Every value in the table below is a calculated one: SIESTA was used with PBEsol+D3 to obtain the lattice parameter a and density of 7 crystals of space group P31m.

```
crystal,a (Å),density (g/cm³)
Al5InSb6,7.59,4.5
Al5InP6,6.76,2.8
Al5InAs6,7.02,4.1
AlGa3In2N6,5.69,6.1
Al5InN6,5.50,4.1
MgCd5S6,7.10,4.5
ZnCd5SeS5,7.04,5.0
```

The density is highest for AlGa3In2N6 (6.1 g/cm³) and lowest for Al5InP6 (2.8 g/cm³). If you compare the lattice parameter a with the density crystal by crystal, no clear trend appears.